Results for crystals of space group Fd-3m: Poisson's ratio, elastic constant C44 and mean nearest-neighbour distance

The table lists the Poisson's ratio, elastic constant C44 and mean nearest-neighbour distance of 20 crystals of space group Fd-3m, calculated with MACE-MPA-0 in MACE.

| crystal | Poisson's ratio | C44 (GPa) | mean nearest-neighbour distance (Å) |
|---|---|---|---|
| In3Te4 | 0.389 | 14.53 | 2.9246 |
| CsAlS2 | 0.380 | 24.81 | 2.7285 |
| Al3Te4 | 0.317 | 31.80 | 2.7263 |
| Si3Sb4 | 0.378 | 17.42 | 2.6690 |
| Co3Te4 | 0.294 | 37.86 | 2.4684 |
| KRu2S6 | 0.452 | 3.81 | 2.4441 |
| Co3Se4 | 0.334 | 35.73 | 2.3211 |
| Sn2Sb2O7 | 0.288 | 68.69 | 2.1402 |
| NaTa2O6 | 0.238 | 65.99 | 2.1399 |
| AuO2 | 0.357 | 45.07 | 2.1290 |
| MgNiO2 | 0.241 | 114.36 | 2.1266 |
| Sn3N4 | 0.292 | 101.05 | 2.1264 |
| Lu2Hf2O7 | 0.271 | 93.29 | 2.1155 |
| Hf3N4 | 0.332 | 90.42 | 2.1089 |
| Cd2Sb2O7 | 0.269 | 82.61 | 2.0681 |
| Ta2Zn2O7 | 0.281 | 61.71 | 2.0442 |
| Sc2Ti2O7 | 0.284 | 78.71 | 1.9986 |
| Lu2Ge2O7 | 0.264 | 103.66 | 1.9805 |
| Cd2As2O7 | 0.288 | 90.87 | 1.9629 |
| Lu2Si2O7 | 0.273 | 101.09 | 1.8886 |

- Values of the Poisson's ratio range from 0.238 for NaTa2O6 to 0.452 for KRu2S6.
- A higher Poisson's ratio mostly goes with a lower elastic constant C44.
- One departure from this is found for Sn3N4 compared with NaTa2O6. The Poisson's ratio is higher for Sn3N4 (0.292 against 0.238), but the elastic constant C44 is higher (101.05 GPa against 65.99 GPa).